**Mean nearest-neighbour distance, density and band gap of crystals that contain fluorine**

Using revPBE in SIESTA, we calculated the mean nearest-neighbour distance, density and band gap of 8 crystals that contain fluorine, and the results are listed below. The mean atomic mass is not a calculated result. It follows directly from the formula.

| crystal | structure | mean nearest-neighbour distance (Å) | mean atomic mass (u) | density (g/cm³) | band gap (eV) |
|---|---|---|---|---|---|
| ScF3 | R-3c | 2.05 | 25 | 2.470 | 5.93 |
| MgF2 | P4_2/mnm | 2.06 | 21 | 2.865 | 6.61 |
| CaF2 | Pmc2_1 | 2.30 | 26 | 2.872 | 6.30 |
| FeSnF4 | Cmmm | 2.16 | 42 | 4.209 | 0.36 |
| CdF2 | P4_2/mnm | 2.29 | 50 | 5.008 | 3.08 |
| BaCuOF | P4/nmm | 2.44 | 59 | 5.992 | 0.43 |
| ZrHfN2F2 | P-4m2 | 2.26 | 56 | 7.835 | 3.33 |
| CuPbOF | P4/nmm | 2.37 | 76 | 8.581 | 0.47 |

On the whole, band gap and mean atomic mass pull in opposite directions here: where the band gap is larger, the mean atomic mass is usually lower. Counterexample: ZrHfN2F2, band gap 3.33 eV, mean atomic mass 56 u, against FeSnF4, band gap 0.36 eV, mean atomic mass 42 u. The band gap is larger for ZrHfN2F2, the mean atomic mass higher. For band gap, the extremes are MgF2 (6.61 eV), with the largest value, and FeSnF4 (0.36 eV), with the smallest value. revPBE generally gives band gaps below the measured ones.